Maximum shift of a host atom, defect formation energy and outward shift of the neighbours of point defects in crystals that contain gallium

The following table gives calculated maximum shift of a host atom, defect formation energy and outward shift of the neighbours for 7 point defects in crystals that contain gallium. The calculations used PBEsol and were carried out in VASP.

\begin{tabular}{lrrrrr}
\hline
crystal & crystal structure & defect & max. shift of a host atom (Å) & defect formation energy (eV) & mean outward shift of neighbours (Å) \\
\hline
Ga3InP4 & R3m & In vacancy, cell of 31 atoms & 0.41 & 3.23 & -0.3 \\
Al7GaN8 & Pmm2 & Al vacancy (site 4 of 5), cell of 31 atoms & 0.25 & 9.43 & 0.2 \\
GaAlSb2 & Cm & Al-on-Sb antisite (next to 1 Al and 3 Ga), −1\% biaxial strain in the (11-20) plane, cell of 32 atoms & 0.16 & 1.74 & -0.1 \\
Al2Ga3InP6 & R3 & Ga-on-P antisite (site 3 of 4), cell of 24 atoms & 0.16 & 2.57 & 0.1 \\
AlGaAsP & P3m1 & P-on-As antisite, cell of 36 atoms & 0.07 & -0.29 & -0.1 \\
GaIn4As2P3 & R3m & Ga-on-In antisite (site 1 of 4), cell of 30 atoms & 0.14 & -0.24 & -0.1 \\
Ga4In2As3P3 & Cm & As-on-In antisite (next to 4 As), cell of 24 atoms & 0.10 & 1.40 & 0.0 \\
\hline
\end{tabular}

Sorting by maximum shift of a host atom and by defect formation energy gives broadly similar orders, since crystals with a larger maximum shift of a host atom tend to have a higher defect formation energy. When the In vacancy in Ga3InP4 and the Al vacancy in Al7GaN8 are compared, the tendency is reversed: the In vacancy in Ga3InP4 has the larger maximum shift of a host atom, 0.41 Å against 0.25 Å, yet its defect formation energy is lower, 3.23 eV against 9.43 eV.

The defect formation energy spans a range from -0.29 eV for the P-on-As antisite in AlGaAsP up to 9.43 eV for the Al vacancy in Al7GaN8. Splitting the table by whether the crystals contain arsenic gives a mean defect formation energy of 0.29 eV for those 3 crystals and 4.24 eV for the rest.

The defects are neutral, and their energies are for atoms exchanged with the pure elements.